We used VASP with PBEsol to calculate the Young's modulus and minimum direct gap of 10 crystals that contain arsenic, and the table summarizes what came out.

```
crystal,Young's modulus (GPa),minimum direct gap (eV)
Ga4AsP3 (I-42m),125.72,1.390
Al4GaAs3P2 (I-4m2),108.40,1.427
Al3Ga2As4P (I-4m2),106.29,1.121
Ga3AlAs4 (P-4m2),105.61,0.732
Al8SbAs7 (Pmm2),95.73,0.918
Al5InAs6 (Pmm2),94.63,1.169
AlIn5As4P2 (Pmm2),78.24,0.188
Al3InSb3As (R3m),71.57,0.688
Na2Be2SbAs (P-6m2),70.04,0.910
Mg6Sb3As (R-3m),61.07,0.209
```

On the whole, crystals with a larger minimum direct gap also tend to have a higher Young's modulus, although the trend is not without exceptions. Al5InAs6 and Ga3AlAs4 run against this tendency. Although the minimum direct gap of Al5InAs6 is larger, 1.169 eV as against 0.732 eV, its Young's modulus (94.63 GPa) is lower than that of Ga3AlAs4 (105.61 GPa). The comparison of Na2Be2SbAs and AlIn5As4P2 does not fit the tendency either, since Na2Be2SbAs has the larger minimum direct gap, 0.910 eV against 0.188 eV, while its Young's modulus is lower, 70.04 GPa against 78.24 GPa for AlIn5As4P2.

Calculations of this kind do not show whether all of these crystals can be made, and some of them exist only on paper.